Each row of the table is one of 15 films that contain gallium. The net spin moment per atom, density of states near the Fermi level and mean nearest-neighbour distance are given for each. The calculations used PBEsol and were run in GPAW.

| crystal | crystal structure | film | net moment per atom (μB) | DOS within 0.2 eV of the Fermi level (states/eV per atom) | mean nearest-neighbour distance (Å) |
|---|---|---|---|---|---|
| MnGa(110) | P4/mmm | 5.7 Å | 1.41 | 0.87 | 2.604 |
| Ga2Fe5Ge3(10-10) | – | 7 Å, Ga at the surface | 0.68 | 0.76 | 2.374 |
| ZnAlGa2Co4(110) | – | 8 Å, Zn at the surface | 0.10 | 0.90 | 2.422 |
| Mn2GaB(010) | Pmn2_1 | 6.5 Å | 1.05 | 0.55 | 2.095 |
| V2AlGa4(100) | – | 9 Å, Al at the surface | 0.14 | 0.56 | 2.585 |
| V4GaS8(001) | F-43m | 9.6 Å | 0.23 | 0.54 | 2.274 |
| TiMnGa2(110) | Pmmm | 6.6 Å | 0.59 | 0.80 | 2.617 |
| GaFe3(111) | Cu3Au type | 8.3 Å | 1.73 | 0.99 | 2.495 |
| MgMn2GaGe2(100) | – | 8 Å, Ga at the surface | 0.82 | 0.58 | 2.528 |
| GaFe2Co3(110) | P4/mmm | 8.0 Å | 1.59 | 0.62 | 2.383 |
| Mn2AlGaGe2(001) | – | 12 Å, Ga at the surface | 0.73 | 0.51 | 2.568 |
| Ga6Co4Cu5(110) | – | 10 Å, Co at the surface | 0.43 | 0.91 | 2.363 |
| Ga2Fe3Ru3(110) | – | 8 Å, Ru at the surface | 0.88 | 1.01 | 2.490 |
| Mn2Ga5(100) | P4/mbm | 8.7 Å | 0.67 | 0.46 | 2.548 |
| La2MnGa6(111) | Fm-3m | 5.1 Å | 0.20 | 0.69 | 2.613 |

Which crystal has the largest net spin moment per atom? It is GaFe3(111), at 1.73 μB. The smallest belongs to ZnAlGa2Co4(110), at 0.10 μB. Look at the density of states near the Fermi level and net spin moment per atom columns side by side. No clear trend appears in this set. The mean net spin moment per atom is 1.22 μB for the 4 crystals that contain iron. It is 0.58 μB for the others in the table. Look at one pair: Mn2GaB(010) and V4GaS8(001). The density of states near the Fermi level hardly differs (0.55 states/eV per atom, 0.54 states/eV per atom). The net spin moment per atom differs a good deal (1.05 μB, 0.23 μB).